# Density of states near the Fermi level and maximum atomic spin moment for a set of point defects in crystals that contain cobalt

The table lists 14 point defects in crystals that contain cobalt with their density of states near the Fermi level and maximum atomic spin moment. We calculate all values with PBEsol in VASP.

```
crystal,crystal structure,defect,DOS within 0.4 eV of the Fermi level (states/eV per atom),max. spin moment of an atom (μB)
Co3Ag3Sb2,P4mm,"Sb vacancy (13-fold site), cell of 31 atoms",0.95,1.6
LaCoSi,P4/nmm,"H interstitial, cell of 25 atoms",0.71,0.3
Al4CoNiRh2,P4/mmm,"Al-on-Co antisite, cell of 32 atoms",0.45,0.3
Co7Cu3,Amm2,14.3% Ni,0.94,1.6
Co2NiCu,Pmm2,25% Pt,1.11,1.7
TaCo6W,P-6m2,8.33% Pt,0.84,0.3
Al5Co2NiCu2,P4mm,10% Si,0.37,0.4
CoNiCu,I4mm,"Co vacancy, cell of 26 atoms",1.03,1.7
CoCu,R-3m,12.5% Al,0.92,1.6
MnFe2Co,P4mm,12.5% Ti,0.91,2.6
Co3Cu3Pt2,P-4m2,25% Ag,1.01,1.7
CoNiPd2,Pmm2,25% Fe,1.14,3.0
FeCo2,P-3m1,25% Pt,1.10,2.4
Co5Ir5Ru2,P3m1,16.7% Pt,1.19,1.6
```

Co5Ir5Ru2 with 16.7% Pt has the highest density of states near the Fermi level in the table, at 1.19 states/eV per atom. Al5Co2NiCu2 with 10% Si has the lowest, at 0.37 states/eV per atom. As a rule, a larger maximum atomic spin moment comes with a higher density of states near the Fermi level. The rule is a tendency, not a law. An exception is MnFe2Co with 12.5% Ti against Co5Ir5Ru2 with 16.7% Pt. Its maximum atomic spin moment is larger (2.6 μB against 1.6 μB), yet its density of states near the Fermi level is lower (0.91 states/eV per atom against 1.19 states/eV per atom).